**Results for crystals of space group Pm-3n: density and volume per atom**

The following 12 crystals of space group Pm-3n are shown with density and volume per atom. The calculations used PBE and were run in the unnamed code. The mean atomic mass comes from the chemical formula, not from the calculations.

| crystal | density (g/cm³) | mean atomic mass (u) | volume per atom (Å³) |
|---|---|---|---|
| Lu | 9.47 | 175 | 30.69 |
| Ni | 8.75 | 59 | 11.14 |
| Zr3Nb | 7.02 | 92 | 21.69 |
| MoH3 | 6.99 | 25 | 5.88 |
| In | 6.75 | 115 | 28.26 |
| Sc3W | 6.28 | 80 | 21.06 |
| Ge3N | 5.93 | 58 | 16.24 |
| RbSi3Ge3 | 3.78 | 55 | 24.32 |
| Ba | 3.53 | 137 | 64.53 |
| ScSi3 | 3.30 | 32 | 16.26 |
| B | 2.92 | 11 | 6.14 |
| Be | 1.86 | 9 | 8.04 |

Most pairs of crystals follow one pattern. The one with the higher mean atomic mass also has the larger volume per atom. One exception is Ni against RbSi3Ge3. Ni has the higher mean atomic mass (59 u against 55 u), but its volume per atom is smaller: 11.14 Å³ against 24.32 Å³. Of these crystals, Ba has the largest volume per atom, at 64.53 Å³. MoH3 has the smallest volume per atom, at 5.88 Å³.

Densities from PBE are usually slightly too low. This is because its volumes are slightly larger than measured.